# Calculated maximum gap near the Fermi level and maximum atomic spin moment of point defects in crystals that contain oxygen

The table below lists the maximum gap near the Fermi level and maximum atomic spin moment of 9 point defects in crystals that contain oxygen, as calculated with r2SCAN+rVV10 in the unnamed code. The crystal structures used here had previously been relaxed with r2SCAN.

```
crystal     crystal structure                               defect  max. gap near the Fermi level (eV)  max. spin moment of an atom (μB)
MgCdSiSnO6                 R3  Cd-on-Sn antisite, cell of 70 atoms                                2.54                             0.245
SiO2                     C2/c           Bi-doped, cell of 24 atoms                                4.13                             0.236
SiGe3O8                  C2/m         Si vacancy, cell of 47 atoms                                2.73                             0.642
Ag3SeNO3                  R3c           Ge-doped, cell of 32 atoms                                0.53                             0.496
BiFeO3                    R3c         Fe vacancy, cell of 39 atoms                                0.56                             3.766
GeNi2O4                spinel           Li-doped, cell of 28 atoms                                1.53                             1.644
LuAsO4               I4_1/amd         As vacancy, cell of 47 atoms                                2.04                             0.293
LiSiBO4                   I-4           Sn-doped, cell of 35 atoms                                3.47                             0.113
Sr4SnO6                  R-3c           Sb-doped, cell of 44 atoms                                2.80                             0.184
```

The maximum gap near the Fermi level ranges from 0.53 eV for Ge-doped Ag3SeNO3 to 4.13 eV for Bi-doped SiO2. A tendency is apparent: where the maximum gap near the Fermi level is larger, the maximum atomic spin moment is usually smaller. One exception is the Si vacancy in SiGe3O8, compared with the As vacancy in LuAsO4. Although the maximum gap near the Fermi level of the Si vacancy in SiGe3O8 is larger (2.73 eV against 2.04 eV), its maximum atomic spin moment (0.642 μB) is larger than that of the As vacancy in LuAsO4 (0.293 μB). Another case of this kind is found in Li-doped GeNi2O4 and Ge-doped Ag3SeNO3. The maximum gap near the Fermi level of Li-doped GeNi2O4, 1.53 eV, is larger than that of Ge-doped Ag3SeNO3, 0.53 eV. Nevertheless, the maximum atomic spin moment of Li-doped GeNi2O4 (1.644 μB) is larger than that of Ge-doped Ag3SeNO3 (0.496 μB). A mean maximum gap near the Fermi level of 3.22 eV is obtained for the 4 crystals that contain silicon, against 1.49 eV for all others.